I used SIESTA 5.4.2 with optB88-vdW to calculate the densities of states near the Fermi level for 7 crystals of space group R-3m. The table gives the values I obtained. All structures were taken from an earlier relaxation with PBEsol. I did not calculate the mean atomic mass, since it can be worked out from the chemical formula alone.

```
crystal     mean atomic mass (u)  DOS within 0.2 eV of the Fermi level (states/eV per atom)
Mn2ZnNi4Si                    55                                                      0.615
HfNiSi4                       58                                                      0.330
AlHgO2                        65                                                      0.371
AlNi2Cu4Pt                    74                                                      0.494
Ta4VC5                        83                                                      0.389
Nb2W3                        147                                                      0.477
Ta2W3                        183                                                      0.413
```

Comparing the density of states near the Fermi level with the mean atomic mass, I did not see a consistent pattern in these crystals. At the top of the range for density of states near the Fermi level is Mn2ZnNi4Si with 0.615 states/eV per atom, and at the bottom is HfNiSi4 with 0.330 states/eV per atom.